Calculations with PBEsol, carried out in SIESTA, provided the work function, surface energy and density of states near the Fermi level of the 13 films that contain carbon given in the table.

```
crystal           crystal structure    film  work function (eV)  surface energy (J/m²)  DOS within 0.2 eV of the Fermi level (states/eV per atom)
Ge3C(100)                     P-4m2   9.1 Å                4.56                  0.954                                                      0.225
Zr4CN3(010)                    C2/m   8.1 Å                2.46                  3.196                                                      0.366
ZrTa2C3(100)                 P2_1/m   5.5 Å                3.29                  3.625                                                      0.485
Ti2SiC(010)                  Pmc2_1  14.1 Å                4.09                  2.455                                                      0.506
TiW2CN2(11-20)                P-6m2   8.6 Å                4.17                  3.740                                                      0.514
TaNbC2(11-20)                 P-6m2   7.4 Å                3.86                  2.632                                                      0.536
TiTa2VC4(010)                  C2/m   4.6 Å                3.95                  3.911                                                      0.568
TaC(110)                  rock salt   4.7 Å                4.07                  3.872                                                      0.638
Ti2CO(10-10)                   R-3m   3.5 Å                2.80                  2.769                                                      0.648
V2AlC(10-10)               P6_3/mmc  10.0 Å                3.42                  3.540                                                      0.756
CuRuBC(010)                    Amm2   5.3 Å                4.92                  2.295                                                      0.764
Ti4AlCdC2(11-20)              P-6m2   7.6 Å                3.02                  2.585                                                      0.836
Nb2V2CN3(100)                  Imm2   4.3 Å                3.69                  3.346                                                      0.938
```

Of the crystals listed, Nb2V2CN3(100) has the highest density of states near the Fermi level (0.938 states/eV per atom) and Ge3C(100) the lowest density of states near the Fermi level (0.225 states/eV per atom). No clear relation between the density of states near the Fermi level and the work function is apparent in this table.